### Maximum atomic spin moment and work function results for films that contain nickel

All values in this table were calculated with optB88-vdW, using SIESTA 5.4.2. It covers the maximum atomic spin moment and work function of 8 films that contain nickel. The structures were not relaxed in these runs. They had been relaxed earlier with PBEsol.

| crystal | crystal structure | film | max. spin moment of an atom (μB) | work function (eV) |
|---|---|---|---|---|
| Fe2NiPt(110) | Pmmm | 4.2 Å | 3.035 | 4.8 |
| Co4NiPt2(100) | C2/m | 12.7 Å | 1.906 | 4.9 |
| CoNiCu(100) | Imm2 | 3.7 Å | 1.858 | 4.2 |
| FeNi2(001) | P2/m | 18.1 Å | 2.868 | 4.9 |
| FeNi(11-20) | WC type | 4.9 Å | 2.972 | 4.0 |
| MnFeNiPd(110) | P4mm | 3.8 Å | 4.047 | 4.5 |
| AlNi3(111) | Cu3Au type | 4.1 Å | 0.326 | 4.8 |
| NiCu2Pt(010) | C2/m | 7.9 Å | 0.600 | 4.8 |

The work function and the maximum atomic spin moment appeared unrelated for this set.